### Crystals that contain germanium and their band gaps

For 9 crystals that contain germanium, the band gaps were calculated with PBEsol+U using VASP 6.6.1 and are given below. The structures used had been relaxed beforehand with PBEsol. The mean atomic mass is not a result of the calculations but follows from the chemical formula.

| crystal | band gap (eV) | mean atomic mass (u) |
|---|---|---|
| GeO2 (P4_2/mnm) | 1.6 | 35 |
| Mn2MoGeO7 (Cm) | 1.3 | 35 |
| ZrGeO4 (P2/c) | 3.4 | 38 |
| ZrHfTiGeO8 (I-4) | 3.6 | 43 |
| HfGeO4 (P-4m2) | 1.0 | 53 |
| YRu2Ge2 (I4/mmm) | 0.0 | 87 |
| LaRu2Ge2 (I4/mmm) | 0.0 | 97 |
| GdYGe2 (Amm2) | 0.0 | 98 |
| HoRu2Ge2 (I4/mmm) | 0.0 | 102 |

A general tendency is observed for the band gap to fall as the mean atomic mass rises. The tendency is not followed by ZrHfTiGeO8 and Mn2MoGeO7. Although the mean atomic mass of ZrHfTiGeO8 is higher (43 u against 35 u), its band gap is larger than that of Mn2MoGeO7 (3.6 eV against 1.3 eV).